We report calculated median optical transition energy and volume per atom for 8 crystals that contain antimony. Calculations used r2SCAN in VASP.

| crystal | median optical transition energy (eV) | volume per atom (Å³) |
|---|---|---|
| TlSbF8 (Amm2) | 10.550 | 13.7 |
| BaSrSb2O6 (Cm) | 6.165 | 14.8 |
| BaHfSb2O8 (P-3m1) | 8.729 | 17.8 |
| CaMg2SbN (P4/mmm) | 3.382 | 18.6 |
| ScAg2SbS4 (P2/m) | 3.310 | 20.3 |
| CuSiSbS (R3m) | 3.813 | 21.9 |
| AlGaSbAs (Pmm2) | 3.945 | 25.9 |
| ZnIn2SnSb4 (I-42m) | 2.756 | 33.4 |

A higher median optical transition energy is mostly accompanied by a smaller volume per atom. AlGaSbAs deviates from this trend: its median optical transition energy (3.945 eV) exceeds that of CaMg2SbN (3.382 eV), yet its volume per atom (25.9 Å³) is larger than that of CaMg2SbN (18.6 Å³).